# Results for films with (110) faces that contain selenium: ionisation energy, band gap and mean nearest-neighbour distance

This table gathers calculated values of the ionisation energy, band gap and mean nearest-neighbour distance for 10 films with (110) faces that contain selenium. All of them come from PBEsol calculations run in Quantum ESPRESSO.

| crystal | crystal structure | film | ionisation energy (eV) | band gap (eV) | mean nearest-neighbour distance (Å) |
|---|---|---|---|---|---|
| CdSe(110) | zinc blende | 12.9 Å | 5.67 | 1.1 | 2.5993 |
| Pb5Se4S(110) | I4/mmm | 6.1 Å | 4.40 | 1.2 | 2.7874 |
| InCuSe2(110) | I-42d | 10.2 Å | 5.01 | 0.5 | 2.4110 |
| PbSe(110) | rock salt | 17.4 Å | 4.62 | 0.6 | 2.8963 |
| Pb2TeSe(110) | Pmc2_1 | 12.7 Å | 4.54 | 0.6 | 2.9482 |
| Hg2TeSe(110) | – | 9 Å, Te at the surface | 4.78 | 0.4 | 2.6336 |
| MgSe(110) | zinc blende | 4.2 Å | 6.47 | 3.1 | 2.4969 |
| Si3SeO5(110) | – | 11 Å, Se at the surface | 6.48 | 2.5 | 1.6715 |
| Hg3SeS2(110) | – | 12 Å, Se at the surface | 5.25 | 0.3 | 2.5092 |
| ZnSe(110) | zinc blende | 6.0 Å | 5.66 | 1.9 | 2.3941 |

Among all entries, Pb2TeSe(110) shows the largest mean nearest-neighbour distance and Si3SeO5(110) the smallest mean nearest-neighbour distance, with values of 2.9482 Å and 1.6715 Å respectively. Comparing the columns shows that a lower ionisation energy mostly accompanies a larger mean nearest-neighbour distance, even if the pattern has exceptions. The tendency does not hold for CdSe(110) and InCuSe2(110). Here the crystal with the larger mean nearest-neighbour distance is CdSe(110) (2.5993 Å against 2.4110 Å), but the ionisation energy of CdSe(110) (5.67 eV) is higher than that of InCuSe2(110) (5.01 eV).